**A comparison of band gap, volume per atom and density among crystals of space group P4mm**

This screening covered 14 crystals of space group P4mm. Their band gap, volume per atom and density were computed with PBE+rVV10L in VASP 6.6.1 and are collected in the table. Keep in mind that the mean atomic mass is taken from the formula and is not an output of the calculations.

| crystal | band gap (eV) | volume per atom (Å³) | density (g/cm³) | mean atomic mass (u) |
|---|---|---|---|---|
| SrZrBr2O2 | 2.112 | 20.89 | 4.910 | 61.8 |
| Sr2ZrTiO6 | 1.875 | 13.39 | 5.090 | 41.0 |
| CoAsO3 | 0.000 | 10.65 | 5.672 | 36.4 |
| Sr2TiPbO6 | 0.578 | 14.70 | 5.945 | 52.6 |
| Sr2HfTiO6 | 1.774 | 13.15 | 6.282 | 49.8 |
| ZrPbBr2O2 | 1.835 | 20.94 | 6.480 | 81.7 |
| Cd2TeSe | 0.000 | 27.58 | 6.494 | 107.8 |
| CoSbO3 | 0.000 | 11.25 | 6.752 | 45.7 |
| In2SbAs | 0.000 | 26.20 | 6.754 | 106.6 |
| ZnCrGaFe | 0.000 | 13.29 | 7.586 | 60.7 |
| ZnCrInFe | 0.000 | 15.14 | 7.896 | 72.0 |
| CoBiO3 | 0.000 | 11.53 | 9.098 | 63.2 |
| ZnCrTlFe | 0.000 | 15.75 | 9.950 | 94.4 |
| HfPbO3 | 2.247 | 14.34 | 10.043 | 86.7 |

In this set, a higher mean atomic mass generally comes with a larger volume per atom, although the relation is not strict. The rule does not hold for every pair. Although HfPbO3 has the higher mean atomic mass (86.7 u, compared with 61.8 u for SrZrBr2O2), its volume per atom of 14.34 Å³ is smaller than the 20.89 Å³ of SrZrBr2O2. The volume per atom grows steadily as we move down the group in CoAsO3 10.65 Å³, CoSbO3 11.25 Å³, CoBiO3 11.53 Å³. At the two ends of the volume per atom range stand Cd2TeSe, at the top with 27.58 Å³, and CoAsO3, at the bottom with 10.65 Å³.